**Calculated density of states near the Fermi level, substitution energy and distance to the site's neighbours for aluminium-doped crystals that contain germanium**

For 12 aluminium-doped crystals that contain germanium, the density of states near the Fermi level, substitution energy and distance to the site's neighbours given here come from PBEsol calculations run in GPAW 26.7.0.

| crystal | crystal structure | defect | DOS within 0.4 eV of the Fermi level (states/eV per atom) | substitution energy (eV) | mean distance to neighbours (Å) |
|---|---|---|---|---|---|
| TaGe2 | P6_222 | Al-doped, cell of 27 atoms | 0.317 | -0.20 | 2.77 |
| WGe2 | I4/mmm | Al-doped, cell of 27 atoms | 0.275 | -0.47 | 2.71 |
| WSiGe | P4/mmm | Al-doped, cell of 24 atoms | 0.211 | -0.44 | 2.67 |
| Cu3Ge | P-6m2 | Al-doped, cell of 36 atoms | 0.330 | -0.73 | 2.63 |
| Ge5C | I-4m2 | Al-doped, cell of 30 atoms | 0.153 | -2.90 | 2.55 |
| CaGaGe | P6_3/mmc | Al-doped, cell of 36 atoms | 0.206 | 0.64 | 2.51 |
| Si7Ge | R3 | Al-doped, cell of 32 atoms | 0.146 | 0.30 | 2.47 |
| SiGe3Sn2 | P3m1 | Al-doped, cell of 24 atoms | 0.152 | 0.05 | 2.46 |
| Si3Ge4Sn | R3m | Al-doped, cell of 32 atoms | 0.082 | -0.21 | 2.45 |
| Si5Ge2Sn | P3m1 | Al-doped, cell of 32 atoms | 0.102 | 0.25 | 2.42 |
| Si4GeC | P3m1 | Al-doped, cell of 24 atoms | 0.162 | 0.07 | 1.97 |
| SiGe2C | P3m1 | Al-doped, cell of 36 atoms | 0.193 | 0.20 | 1.96 |

The density of states near the Fermi level ranges from 0.082 states/eV per atom for Al-doped Si3Ge4Sn to 0.330 states/eV per atom for Al-doped Cu3Ge. A higher density of states near the Fermi level generally goes with a larger distance to the site's neighbours across these crystals. Compare Al-doped SiGe2C with Al-doped Si7Ge: the density of states near the Fermi level is 0.193 states/eV per atom against 0.146 states/eV per atom, while the distance to the site's neighbours is 1.96 Å against 2.47 Å, so the distance to the site's neighbours of Al-doped SiGe2C is smaller despite its higher density of states near the Fermi level. For the 3 crystals that contain tin, the mean density of states near the Fermi level comes to 0.112 states/eV per atom, while the other crystals give 0.221 states/eV per atom.